# Calculated minimum direct gap and effective hole mass of crystals that contain antimony

Below are calculated minimum direct gap and effective hole mass for 6 crystals that contain antimony. The method throughout is LDA, and the code is CP2K 2026.2. The crystal structures were relaxed beforehand with PBE, not with the method used for these values. The mean atomic mass column is taken from the formula, not from any of the runs.

```
crystal	minimum direct gap (eV)	mean atomic mass (u)	hole mass (mₑ)
Cd4B3SbO10 (Cm)	2.525	42.43	2.4
Al4GaSb5 (Cm)	0.824	78.65	0.1
K3SbS4 (Cmc2_1)	1.926	45.91	1.6
B3SbP2 (Cc)	1.356	36.02	0.3
Al5SbAs3P (R3m)	0.490	51.24	0.3
BiSbTe2S (C2/m)	0.344	123.60	0.4
```

The minimum direct gap ranges from 0.344 eV for BiSbTe2S up to 2.525 eV for Cd4B3SbO10. On the whole, the mean atomic mass goes down as the minimum direct gap goes up. Expect some exceptions. Take Cd4B3SbO10 (minimum direct gap 2.525 eV, mean atomic mass 42.43 u) and B3SbP2 (minimum direct gap 1.356 eV, mean atomic mass 36.02 u). The first has the larger minimum direct gap, but its mean atomic mass is higher, which goes against the trend.